Each row is one of 8 films that contain titanium, and the columns give the mean nearest-neighbour distance and density of states near the Fermi level. The numbers are calculated, using PBEsol as implemented in Quantum ESPRESSO.

| crystal | crystal structure | film | mean nearest-neighbour distance (Å) | DOS within 0.2 eV of the Fermi level (states/eV per atom) |
|---|---|---|---|---|
| HfTiCN(11-20) | R3m | 7.8 Å | 2.086 | 0.289 |
| Hf2Ti9In(0001) | – | 7 Å, Hf at the surface | 2.835 | 1.721 |
| Ti3Au(111) | Cu3Au type | 7.0 Å | 2.804 | 1.518 |
| TiTaSi2(11-20) | – | 7 Å, Si at the surface | 2.488 | 0.769 |
| Ti4VN5(001) | Immm | 22.2 Å | 2.057 | 0.485 |
| TiNi2Si3(001) | – | 8 Å, Ti at the surface | 2.322 | 0.694 |
| TiNiSi(001) | Pnma | 7.0 Å | 2.370 | 1.026 |
| TiVSi4(010) | Amm2 | 8.6 Å | 2.448 | 0.553 |

The density of states near the Fermi level is highest for Hf2Ti9In(0001) (1.721 states/eV per atom) and lowest for HfTiCN(11-20) (0.289 states/eV per atom). If you sort by density of states near the Fermi level, the mean nearest-neighbour distance tends to climb along with it. It is a tendency, not a strict rule. One pair that breaks the pattern is Ti4VN5(001) and HfTiCN(11-20). The density of states near the Fermi level of Ti4VN5(001) is 0.485 states/eV per atom and that of HfTiCN(11-20) is 0.289 states/eV per atom, yet the mean nearest-neighbour distance of Ti4VN5(001), 2.057 Å, is smaller than the 2.086 Å of HfTiCN(11-20).